# Table: band gap, formation energy and volume per atom of crystals of space group P4mm that contain tin

For 13 crystals of space group P4mm that contain tin, the band gap, formation energy and volume per atom were calculated with PBE+D3(BJ) using VASP, and the results are collected in the table below.

| crystal | band gap (eV) | formation energy (eV/atom) | volume per atom (Å³) |
|---|---|---|---|
| In4Au3Sn | 0.0 | -0.09 | 21.9 |
| Ba2CdSnH8 | 0.0 | -0.15 | 14.5 |
| Ba2SnPbH8 | 0.2 | -0.16 | 15.6 |
| In4Pd3Sn | 0.0 | -0.33 | 19.8 |
| Cd3Cu2Sn3O8 | 0.0 | -0.85 | 14.1 |
| CdCuSnO3 | 0.0 | -0.88 | 13.7 |
| CuSn5O6 | 0.0 | -1.19 | 16.7 |
| ZnSn5O6 | 0.5 | -1.29 | 17.3 |
| Mg2CdSn3O6 | 0.6 | -1.53 | 15.7 |
| MgSnO3 | 1.2 | -1.81 | 13.9 |
| Ca2SnPbF8 | 3.4 | -3.02 | 15.4 |
| Sr2SnPbF8 | 3.4 | -3.10 | 16.4 |
| SrCa2SnF8 | 3.8 | -3.34 | 15.5 |

The formation energy ranges from -3.34 eV/atom for SrCa2SnF8 to -0.09 eV/atom for In4Au3Sn. As the band gap becomes larger, the formation energy mostly becomes lower, with some exceptions. Compare Ba2SnPbH8 with CuSn5O6: Ba2SnPbH8 has the larger band gap (0.2 eV against 0.0 eV) but the higher formation energy (-0.16 eV/atom against -1.19 eV/atom).